Calculated substitution energy, change in volume per atom and density of states near the Fermi level of point defects in crystals that contain niobium

This page collects substitution energy, change in volume per atom and density of states near the Fermi level for 6 point defects in crystals that contain niobium. All values come from r2SCAN calculations in the unnamed code.

| crystal | crystal structure | defect | substitution energy (eV) | change in volume (%) | DOS within 0.4 eV of the Fermi level (states/eV per atom) |
|---|---|---|---|---|---|
| Nb | bcc | Pt-doped, cell of 32 atoms | -1.87 | -0.94 | 1.2 |
| Nb3Te | Pm-3n | Se-doped, cell of 32 atoms | 0.18 | -0.96 | 0.5 |
| NbN | NiAs type | As-doped, cell of 36 atoms | 5.62 | 3.70 | 0.2 |
| Nb2C | CdI2 type | Zr-doped, cell of 27 atoms | -0.02 | 0.97 | 0.5 |
| TaNb3Al12 | P2/m | Ge-doped, cell of 32 atoms | 0.74 | 0.00 | 0.2 |
| Ta2Nb4C3 | Cm | W-doped, cell of 27 atoms | 0.70 | -0.78 | 0.3 |

The substitution energy ranges from -1.87 eV for Pt-doped Nb to 5.62 eV for As-doped NbN. Most crystals that have a higher substitution energy show a lower density of states near the Fermi level.